Crystals of the Cu3Au type that contain aluminium compared by product of resistivity and mean free path, Poisson's ratio and Drude plasma energy

For 12 crystals of the Cu3Au type that contain aluminium, the table gives the product of resistivity and mean free path, Poisson's ratio and Drude plasma energy that PBEsol calculations in VASP 6.6.1 yield.

```json
[
  {"crystal": "AlIn3", "resistivity × mean free path (×10⁻¹⁶ Ω m²)": 6.35, "Poisson's ratio": 0.44, "Drude plasma energy (eV)": 11.020},
  {"crystal": "AlPb3", "resistivity × mean free path (×10⁻¹⁶ Ω m²)": 8.41, "Poisson's ratio": 0.41, "Drude plasma energy (eV)": 8.598},
  {"crystal": "AlCo3", "resistivity × mean free path (×10⁻¹⁶ Ω m²)": 7.75, "Poisson's ratio": 0.39, "Drude plasma energy (eV)": 4.368},
  {"crystal": "Al3Ag", "resistivity × mean free path (×10⁻¹⁶ Ω m²)": 6.55, "Poisson's ratio": 0.38, "Drude plasma energy (eV)": 10.323},
  {"crystal": "AlCu3", "resistivity × mean free path (×10⁻¹⁶ Ω m²)": 6.96, "Poisson's ratio": 0.34, "Drude plasma energy (eV)": 8.923},
  {"crystal": "Al3Cu", "resistivity × mean free path (×10⁻¹⁶ Ω m²)": 6.06, "Poisson's ratio": 0.33, "Drude plasma energy (eV)": 10.553},
  {"crystal": "AlNi3", "resistivity × mean free path (×10⁻¹⁶ Ω m²)": 9.51, "Poisson's ratio": 0.30, "Drude plasma energy (eV)": 4.391},
  {"crystal": "Zr3Al", "resistivity × mean free path (×10⁻¹⁶ Ω m²)": 14.63, "Poisson's ratio": 0.27, "Drude plasma energy (eV)": 3.787},
  {"crystal": "LiAl3", "resistivity × mean free path (×10⁻¹⁶ Ω m²)": 8.06, "Poisson's ratio": 0.23, "Drude plasma energy (eV)": 8.679},
  {"crystal": "ZrAl3", "resistivity × mean free path (×10⁻¹⁶ Ω m²)": 9.52, "Poisson's ratio": 0.23, "Drude plasma energy (eV)": 6.704},
  {"crystal": "ScAl3", "resistivity × mean free path (×10⁻¹⁶ Ω m²)": 13.14, "Poisson's ratio": 0.18, "Drude plasma energy (eV)": 5.752},
  {"crystal": "LuAl3", "resistivity × mean free path (×10⁻¹⁶ Ω m²)": 12.38, "Poisson's ratio": 0.18, "Drude plasma energy (eV)": 6.110}
]
```

In most cases, a crystal with a larger product of resistivity and mean free path shows a lower Poisson's ratio. Compare AlPb3 with Al3Cu: the product of resistivity and mean free path is 8.41 ×10⁻¹⁶ Ω m² for AlPb3 and 6.06 ×10⁻¹⁶ Ω m² for Al3Cu, while the Poisson's ratio is 0.41 and 0.33. So the crystal with the larger product of resistivity and mean free path here has the higher Poisson's ratio.